For 9 crystals that contain cobalt, the formation energy and Fermi velocity given below were obtained from PBE calculations carried out in GPAW 26.7.0. The mean atomic mass listed in the table is obtained from the formula and does not depend on the calculations.

| crystal | structure | mean atomic mass (u) | formation energy (eV/atom) | mean Fermi velocity (×10⁵ m/s) |
|---|---|---|---|---|
| TiFeCoPt | P4mm | 89.4 | -0.3411 | 2.122 |
| TiTaCo2 | Pmm2 | 86.7 | -0.2612 | 2.602 |
| TiNbCo2 | Pmm2 | 64.7 | -0.2289 | 2.532 |
| TiVCo2 | Pmm2 | 54.2 | -0.2180 | 2.315 |
| ZnCoTe2 | P3m1 | 94.9 | -0.0810 | 2.996 |
| CoCu | P3m1 | 61.2 | 0.0589 | 4.647 |
| MnFeCo2 | P2/m | 57.2 | 0.0634 | 2.634 |
| CoAuPtSn | F-43m | 142.4 | 0.0741 | 3.399 |
| Co3Cu | C2/m | 60.1 | 0.1049 | 2.833 |

A higher formation energy is, for most entries, accompanied by a higher Fermi velocity. This does not apply to every pair. Co3Cu has a higher formation energy than CoCu (0.1049 eV/atom and 0.0589 eV/atom) and nevertheless a lower Fermi velocity (2.833 ×10⁵ m/s and 4.647 ×10⁵ m/s). A further deviation concerns TiVCo2. Its formation energy is higher than that of TiTaCo2 (-0.2180 eV/atom against -0.2612 eV/atom), but its Fermi velocity is nevertheless lower, at 2.315 ×10⁵ m/s compared with 2.602 ×10⁵ m/s for TiTaCo2. In the series TiVCo2 2.315 ×10⁵ m/s, TiNbCo2 2.532 ×10⁵ m/s, TiTaCo2 2.602 ×10⁵ m/s, in which a single element is replaced by those below it in the same group, the Fermi velocity increases at every step.